## Band gap and effective electron mass of crystals that contain rubidium

For 6 crystals that contain rubidium, the table gives the band gap and effective electron mass as obtained from AM05 calculations carried out with VASP 6.6.1. Before these calculations, the structures were relaxed with a different method, r2SCAN.

\begin{tabular}{lrr}
\hline
crystal & band gap (eV) & electron mass (mₑ) \\
\hline
Rb2KAlF6 (Fm-3m) & 6.815 & 0.500 \\
Rb2KScF6 (Fm-3m) & 6.687 & 0.530 \\
Rb2KInF6 (Fm-3m) & 5.533 & 0.567 \\
RbKNb2O6 (R3m) & 2.451 & 0.919 \\
Rb3W2Cl9 (P6\_3/mmc) & 1.249 & 6.316 \\
Rb3Mo2Cl9 (P6\_3/mmc) & 0.551 & 2.300 \\
\hline
\end{tabular}

If the crystals are compared in pairs, the one with the larger effective electron mass mostly has the smaller band gap. Rb3W2Cl9 and Rb3Mo2Cl9 show that the rule can fail. The effective electron mass is larger for Rb3W2Cl9 (6.316 mₑ) than for Rb3Mo2Cl9 (2.300 mₑ), whereas the band gap is larger for Rb3W2Cl9 (1.249 eV) than for Rb3Mo2Cl9 (0.551 eV).

We should keep in mind that AM05 usually gives band gaps smaller than the measured values.